We calculated the formation energy, lattice parameter c and c-axis Drude plasma energy of 8 crystals of space group I-4m2 with PBEsol, running Quantum ESPRESSO, and the values are set out in the table below. The mean atomic mass was not a result of the calculations. It followed directly from the formula.

| crystal | formation energy (eV/atom) | c (Å) | c-axis Drude plasma energy (eV) | mean atomic mass (u) |
|---|---|---|---|---|
| PdPtGe | -0.4512 | 6.162 | 8.72 | 125 |
| AlCuAu2 | -0.2816 | 8.254 | 5.42 | 121 |
| AlCuPt2 | -0.5426 | 7.901 | 7.27 | 120 |
| AlCuAg2 | -0.0760 | 8.095 | 6.88 | 77 |
| AlCuRu2 | -0.0781 | 7.261 | 3.88 | 73 |
| PdSiGe | -0.0165 | 7.609 | 7.15 | 69 |
| TiMoC | -0.4518 | 8.482 | 2.98 | 52 |
| TiSiC | -0.0464 | 7.124 | 3.12 | 29 |

Of all the crystals listed, PdPtGe had the highest c-axis Drude plasma energy and TiMoC the lowest. Where the c-axis Drude plasma energy was higher, the mean atomic mass was mostly higher too. One exception was PdSiGe: its c-axis Drude plasma energy was higher than that of AlCuAu2 (7.15 eV against 5.42 eV), yet its mean atomic mass, 69 u, was lower than the 121 u of AlCuAu2. The crystals AlCuPt2 and PdSiGe had nearly the same c-axis Drude plasma energy, 7.27 eV and 7.15 eV, but clearly different values of the mean atomic mass: 120 u and 69 u.